Calculated gap between filled and empty levels and maximum atomic spin moment for point defects in crystals that contain bromine

For 12 point defects in crystals that contain bromine, the table reports the gap between filled and empty levels and maximum atomic spin moment, computed at the HSE06 level in VASP. The crystal structures were relaxed beforehand with PBEsol.

```
crystal	crystal structure	defect	gap between filled and empty levels (eV)	max. spin moment of an atom (μB)
Li4H8Br3ClO4	Pm	12.5% Ni	2.876	0.932
La2Br3Cl3	Pm	16.7% Se	1.545	0.509
Cs2SnBr6	Fm-3m	4.17% Se	1.325	0.533
Cs2IBr	P4/mmm	Te-doped, cell of 32 atoms	1.252	0.464
LiBrO4	–	Se-doped, sheet, cell of 24 atoms	1.095	0.222
Cs2Mg2I3Br3	P-6m2	Al-doped, cell of 30 atoms	1.054	0.298
Cs2InAgBr6	Fm-3m	8.33% Se	0.988	0.443
NaAgBr2	R-3m	S-doped, cell of 28 atoms	0.726	0.295
AuBr	–	12.5% Te, sheet	0.240	0.431
RbBr	rock salt	Rb interstitial, cell of 33 atoms	0.000	0.006
Li4BrCl3	C2/m	Li vacancy (next to 1 Br and 5 Cl), +3% biaxial strain in the (001) plane, cell of 31 atoms	0.000	0.214
K2BrCl	P4/mmm	Li interstitial, cell of 33 atoms	0.000	0.005
```

In general, a larger maximum atomic spin moment is accompanied by a larger gap between filled and empty levels, with some exceptions. The tendency does not hold for AuBr with 12.5% Te and Se-doped LiBrO4. Although the maximum atomic spin moment of AuBr with 12.5% Te is larger (0.431 μB compared with 0.222 μB), its gap between filled and empty levels, 0.240 eV, is smaller than that of Se-doped LiBrO4, 1.095 eV.